### Calculated density of states near the Fermi level and work function of films that contain cobalt

All values of density of states near the Fermi level and work function in the table refer to 16 films that contain cobalt and were computed with VASP 6.6.1 at the PBE level.

| crystal | crystal structure | film | DOS within 0.2 eV of the Fermi level (states/eV per atom) | work function (eV) |
|---|---|---|---|---|
| CoNi3Pt2(100) | – | 13 Å, Pt at the surface | 1.39 | 5.165 |
| Ta2CoMo(110) | Heusler | 4.5 Å | 1.32 | 4.359 |
| Co2Rh(10-10) | CdI2 type | 9.0 Å | 1.31 | 4.619 |
| Co2NiIr(100) | – | 10 Å, Co at the surface | 1.30 | 4.686 |
| Co3NiCu(010) | Imm2 | 5.3 Å | 1.26 | 4.716 |
| Co2Ru3(111) | – | 11 Å, Co at the surface | 1.21 | 4.749 |
| CoReP(010) | Pnma | 5.7 Å | 1.14 | 5.079 |
| CoNiRe6(0001) | – | 9 Å, Co at the surface | 0.98 | 5.294 |
| CoCu(100) | C2/m | 20.6 Å | 0.97 | 4.864 |
| Fe2Co(100) | Fmmm | 7.1 Å | 0.97 | 3.902 |
| CoSbS(100) | Pmn2_1 | 5.5 Å | 0.91 | 4.794 |
| Ti2Al3Co5(110) | – | 10 Å, Ti at the surface | 0.88 | 4.629 |
| V2CoRuSi2(100) | Pmn2_1 | 7.4 Å | 0.83 | 4.662 |
| Co6MoSi6(10-11) | P6/mmm | 11.0 Å | 0.76 | 4.942 |
| Al4CoAg(11-20) | R-3m | 6.2 Å | 0.61 | 4.447 |
| CoPtSi2(001) | P2_1 | 14.4 Å | 0.36 | 4.976 |

Comparing the density of states near the Fermi level with the work function, we find no clear trend in this table. Although CoNiRe6(0001) and Fe2Co(100) have nearly the same density of states near the Fermi level (0.98 states/eV per atom and 0.97 states/eV per atom), their work functions differ clearly, at 5.294 eV and 3.902 eV.